# Films with (11-20) faces, ionisation energy and maximum atomic spin moment

Below are ionisation energy and maximum atomic spin moment for 7 films with (11-20) faces. The values were computed with LDA, using CP2K. The crystal structures were relaxed beforehand with PBEsol.

| crystal | crystal structure | film | ionisation energy (eV) | max. spin moment of an atom (μB) |
|---|---|---|---|---|
| MnZnSe2(11-20) | P3m1 | 4.0 Å | 5.3 | 4.74 |
| MnHgTeSe(11-20) | P3m1 | 4.4 Å | 5.1 | 4.73 |
| MnSiSb2(11-20) | P3m1 | 4.0 Å | 4.8 | 4.71 |
| MnCdSeS(11-20) | R3m | 3.8 Å | 4.9 | 4.59 |
| VTl2CS(11-20) | P-6m2 | 3.5 Å | 3.9 | 1.30 |
| KTiSe2(11-20) | R3m | 3.7 Å | 3.6 | 1.12 |
| KTiPBr(11-20) | R3m | 3.8 Å | 3.2 | 1.09 |

Maximum atomic spin moment ranges from 1.09 μB for KTiPBr(11-20) to 4.74 μB for MnZnSe2(11-20). As a tendency, maximum atomic spin moment is larger in crystals whose ionisation energy is higher. One exception: MnCdSeS(11-20), with ionisation energy 4.9 eV, has a maximum atomic spin moment of 4.59 μB, while MnSiSb2(11-20), with ionisation energy 4.8 eV, has 4.71 μB. So MnCdSeS(11-20) has the higher ionisation energy but its maximum atomic spin moment is smaller.